This page collects maximum gap near the Fermi level, distance to the site's neighbours and change in volume per atom for 6 point defects in crystals that contain hafnium. All values come from r2SCAN+rVV10 calculations in VASP.

```
crystal,crystal structure,defect,max. gap near the Fermi level (eV),mean distance to neighbours (Å),change in volume (%)
ZrHfS4,P-3m1,"I-doped, cell of 24 atoms",1.2,2.96,3.42
HfSe2,CdI2 type,25% Te,1.2,2.76,3.38
HfSeS,Cm,11.1% N,1.1,2.04,-2.06
HfTiS4,P-3m1,"Bi-doped, cell of 24 atoms",0.3,2.97,3.74
HfPt2SnSe8,P2/m,"Ga-doped, cell of 24 atoms",0.3,2.62,-1.51
ZrHfSe4,P-3m1,"Cl-doped, cell of 36 atoms",0.3,2.71,-0.59
```

Bi-doped HfTiS4 shows the largest change in volume per atom in the table, at 3.74 %, while HfSeS with 11.1% N has the smallest, at -2.06 %. Each crystal holds the same place in the order by distance to the site's neighbours as in the order by change in volume per atom.